For 12 crystals that contain carbon, the table reports the density and Fermi velocity. These are calculated values: SIESTA 5.4.2 was used with revPBE throughout. Unlike the other columns, the mean atomic mass was not calculated but taken from the formula of each crystal.

<table>
<tr><th>crystal</th><th>mean atomic mass (u)</th><th>density (g/cm³)</th><th>mean Fermi velocity (×10⁵ m/s)</th></tr>
<tr><td>TiCrCN (R3m)</td><td>31</td><td>5.470</td><td>3.137</td></tr>
<tr><td>VWC2 (P-3m1)</td><td>65</td><td>10.564</td><td>3.261</td></tr>
<tr><td>TiVCN (R3m)</td><td>31</td><td>5.446</td><td>4.103</td></tr>
<tr><td>TaC (NiAs type)</td><td>96</td><td>13.454</td><td>4.772</td></tr>
<tr><td>TiNbCN (R3m)</td><td>42</td><td>6.485</td><td>6.018</td></tr>
<tr><td>TiWCN (R3m)</td><td>64</td><td>10.347</td><td>6.103</td></tr>
<tr><td>TaC (P6_3/mmc)</td><td>96</td><td>12.055</td><td>6.251</td></tr>
<tr><td>TiTaCN (R3m)</td><td>64</td><td>9.899</td><td>6.364</td></tr>
<tr><td>TiTaC2 (R-3m)</td><td>63</td><td>9.682</td><td>6.641</td></tr>
<tr><td>ZrTaC2 (P4/mmm)</td><td>74</td><td>10.141</td><td>7.447</td></tr>
<tr><td>TaWC2 (P4/mmm)</td><td>97</td><td>14.742</td><td>8.126</td></tr>
<tr><td>TaC (rock salt)</td><td>96</td><td>14.153</td><td>9.470</td></tr>
</table>

TaWC2 has the highest density in this set, 14.742 g/cm³, while TiVCN has the lowest, 5.446 g/cm³. The mean atomic mass and the density tend to go together in this table: a higher mean atomic mass usually comes with a higher density.

Not every pair follows the trend. ZrTaC2, whose mean atomic mass is higher than that of VWC2 (74 u versus 65 u), has a density of 10.141 g/cm³, which is lower than the 10.564 g/cm³ found for VWC2. Although the atoms of ZrTaC2 are heavier, ZrTaC2 has the lower density. This is because each atom occupies more space: 12.12 Å³, compared with 10.17 Å³ in VWC2. Consider TiVCN 5.446 g/cm³, TiNbCN 6.485 g/cm³, TiTaCN 9.899 g/cm³. Here a single element moves down its group, and the density goes up with every step.

The calculations say nothing about whether all of these crystals can be made, and a few of them exist only on paper.